# Calculation of elastic constant C12 and longitudinal speed of sound for crystals of space group I4/mmm

The table lists the elastic constant C12 and longitudinal speed of sound of 12 crystals of space group I4/mmm, as calculated at the SevenNet-0 level with SevenNet 0.13.0.

| crystal | C12 (GPa) | longitudinal speed of sound (km/s) |
|---|---|---|
| Mg6CdO7 | 87 | 7.71 |
| Li3AsO4 | 53 | 7.08 |
| Zr2HfN3 | 243 | 6.58 |
| Hf2TiC2O | 197 | 6.11 |
| CoNi8 | 124 | 6.07 |
| Ba3Zr2O7 | 61 | 5.84 |
| WSi2 | 163 | 5.60 |
| Nb2Mo3 | 212 | 5.42 |
| K2ZnH4 | 14 | 4.39 |
| Ce2AsO2 | 67 | 4.26 |
| ThRu2Ge2 | 112 | 4.23 |
| MgPd2Pt5 | 171 | 3.89 |

Within this table, the longitudinal speed of sound shows no recognisable trend with the elastic constant C12. The highest longitudinal speed of sound in the table is found for Mg6CdO7 (7.71 km/s), and the lowest for MgPd2Pt5 (3.89 km/s).